For 16 crystals that contain carbon, the table gives the densities of states near the Fermi level as obtained from PW91 calculations carried out with VASP 6.6.1. These calculations start from structures relaxed with PBEsol, not with the method used for the properties themselves. The mean atomic mass in the table is not a result of the calculations but follows directly from the chemical formula.

| crystal | mean atomic mass (u) | DOS within 0.2 eV of the Fermi level (states/eV per atom) |
|---|---|---|
| TaNbC2 (R-3m) | 74.5 | 0.337 |
| HfTi2CN2 (I4/mmm) | 52.4 | 0.372 |
| Hf2TiC3 (Immm) | 73.5 | 0.144 |
| Si3Ge3PbC (Pmm2) | 65.2 | 0.020 |
| Tl4C3 (R-3m) | 121.9 | 0.182 |
| SiC (rock salt) | 20.0 | 0.143 |
| Si5C3 (P3m1) | 22.1 | 0.249 |
| Ta3NbC4 (Cmmm) | 85.5 | 0.324 |
| Ge4C (C2/m) | 60.5 | 0.071 |
| NbSiGeC (P3m1) | 51.4 | 0.347 |
| Si4Ge2SnC3 (P3m1) | 41.2 | 0.144 |
| Ti2Mo2CN (Cmmm) | 52.3 | 0.717 |
| Ti2TaVC4 (C2/m) | 47.0 | 0.373 |
| LuNi2B2C (I4/mmm) | 54.3 | 0.487 |
| Mg3RuC4 (Immm) | 27.8 | 0.382 |
| VCr3B3C (Amm2) | 31.4 | 0.658 |

If the crystals are sorted by density of states near the Fermi level, their mean atomic mass shows no clear pattern. The mean density of states near the Fermi level is 0.145 states/eV per atom for the 4 crystals that contain germanium and 0.364 states/eV per atom for all other crystals in the table.